Calculated with PBE in GPAW, the defect formation energy and gap between filled and empty levels of 9 point defects in crystals that contain tellurium are collected in the table below.

| crystal | crystal structure | defect | defect formation energy (eV) | gap between filled and empty levels (eV) |
|---|---|---|---|---|
| Sb2As2Te3Se3 | – | As-on-Se antisite (next to 1 Sb), sheet, cell of 30 atoms | 1.136 | 0.000 |
| SnPbTeS | R3m | S vacancy, cell of 27 atoms | 1.952 | 0.286 |
| Cd2TeSe | P3m1 | Te vacancy, cell of 35 atoms | 2.201 | 0.627 |
| WTeO6 | R-3 | W-on-Te antisite, +1% biaxial strain in the (0001) plane, cell of 32 atoms | -5.322 | 1.570 |
| Ba4In2Te2S5 | P4/mbm | S-on-Te antisite, cell of 26 atoms | -0.302 | 2.133 |
| CdHgTeS | P3m1 | Hg vacancy, cell of 35 atoms | 1.829 | 0.000 |
| RbLiCu2Te2 | P-3m1 | Cu-on-Li antisite, cell of 24 atoms | 1.603 | 0.311 |
| Sb4Te5Se | Cm | Te-on-Sb antisite (site 3 of 4), cell of 30 atoms | 0.933 | 0.000 |
| SnSb2Te4 | – | Sn vacancy, sheet, cell of 27 atoms | 1.347 | 0.000 |

Of the crystals in the table, 3 contain antimony. Their mean gap between filled and empty levels is 0.000 eV, while the remaining ones average 0.821 eV. In these data, gap between filled and empty levels and defect formation energy do not appear to be related in any clear way. Defect energies refer to neutral defects and to atoms exchanged with the pure elements.